# Computed longitudinal speed of sound and effective electron mass of crystals that contain tin

This table gives calculated values of the longitudinal speed of sound and effective electron mass for 11 crystals that contain tin. The calculations used LDA and were carried out in CP2K.

| crystal | longitudinal speed of sound (km/s) | electron mass (mₑ) |
|---|---|---|
| Si3SnC2 (P321) | 7.934 | 0.413 |
| Sn2CO6 (C2) | 3.798 | 0.350 |
| MgSnO3 (R-3) | 6.875 | 0.285 |
| SiSn (wurtzite) | 5.131 | 0.121 |
| Cs2HgSnTe4 (I-42m) | 2.328 | 0.281 |
| GeSnS2 (Pm) | 4.069 | 0.213 |
| TiCd2SnO6 (R3) | 5.845 | 0.338 |
| CsSnAs (P6_3mc) | 3.203 | 0.418 |
| SiSnC2 (P3m1) | 7.997 | 0.335 |
| SnSiO4 (F-43m) | 7.299 | 0.485 |
| La2SnPbO6 (R-3) | 4.515 | 0.835 |

The values of the longitudinal speed of sound span the interval between 2.328 km/s, found for Cs2HgSnTe4, and 7.997 km/s, found for SiSnC2. The values given here reveal no systematic dependence of the longitudinal speed of sound on the effective electron mass. On average, the longitudinal speed of sound is 7.090 km/s for the 4 crystals that contain silicon and 4.376 km/s for the others.